Calculated maximum atomic spin moment and maximum gap near the Fermi level of point defects in crystals that contain silicon

Listed here are 12 point defects in crystals that contain silicon with their maximum atomic spin moment and maximum gap near the Fermi level. The values come from calculations with r2SCAN, run in the unnamed code. The crystal structures had been relaxed with PBE before these calculations.

| crystal | crystal structure | defect | max. spin moment of an atom (μB) | max. gap near the Fermi level (eV) |
|---|---|---|---|---|
| Sc2Si2O7 | C2/m | Ti-doped, cell of 55 atoms | 0.73 | 3.2 |
| Cs3La3Si2I4 | Cc | Ba-doped, cell of 24 atoms | 0.17 | 0.6 |
| Si3Ge3N8 | Pm | Si vacancy (site 1 of 3), cell of 27 atoms | 0.38 | 2.1 |
| Si5GeN8 | Pm | N interstitial, cell of 43 atoms | 0.22 | 1.6 |
| Mg2SiO4 | spinel | Cu-doped, cell of 56 atoms | 0.65 | 3.6 |
| ZrHfSiGeO8 | I-4 | V-doped, cell of 48 atoms | 0.96 | 1.3 |
| Si3N4 | P31c | C-doped, cell of 28 atoms | 0.41 | 3.3 |
| ZrHfSi2O8 | I-4m2 | Bi-doped, cell of 48 atoms | 0.16 | 4.0 |
| SiO2 | Imma | Si vacancy, cell of 35 atoms | 0.74 | 3.8 |
| Mg2SiGeO6 | R3 | Mg-on-Si antisite, cell of 40 atoms | 0.19 | 5.0 |
| SiGeO4 | P2_1/c | Ge vacancy, cell of 35 atoms | 0.50 | 3.1 |
| SnSiO4 | C222_1 | P-doped, cell of 24 atoms | 0.38 | 1.9 |

Across these crystals, maximum atomic spin moments and maximum gaps near the Fermi level vary without evident connection. Averaged over the 8 crystals that contain oxygen, the maximum atomic spin moment is 0.54 μB, against 0.29 μB for the rest.